### Calculated net spin moment per atom, ionisation energy and electron affinity of single layers that contain chlorine

This table covers 10 single layers that contain chlorine. Its columns give the net spin moment per atom, ionisation energy and electron affinity, computed with PBE using GPAW. Before these calculations, the crystal structures had been relaxed. The method for that was PBEsol.

```
crystal     net moment per atom (μB)  ionisation energy (eV)  electron affinity (eV)
CrClO                          1.000                   5.582                     4.8
MnCdCl4                        0.833                   6.203                     4.3
MnCdBr3Cl                      0.833                   5.964                     4.2
MnCdBr2Cl2                     0.833                   6.099                     4.2
CrBr2Cl                        0.750                   6.212                     4.5
CrCl3                          0.750                   6.533                     4.6
VCrCl6                         0.625                   5.882                     5.7
TiCrBr5Cl                      0.500                   4.962                     4.8
TiCrBr2Cl4                     0.500                   5.070                     4.9
NiCl2O8                        0.182                   7.783                     6.1
```

- Now compare the net spin moment per atom with the electron affinity. Crystals whose net spin moment per atom is larger mostly have a smaller electron affinity. This is a tendency, not a strict rule.
- CrClO and CrBr2Cl break the pattern. The net spin moment per atom of CrClO is larger: 1.000 μB against 0.750 μB. But its electron affinity is larger: 4.8 eV against 4.5 eV.
- CrClO has the largest net spin moment per atom here, 1.000 μB. NiCl2O8 has the smallest, 0.182 μB.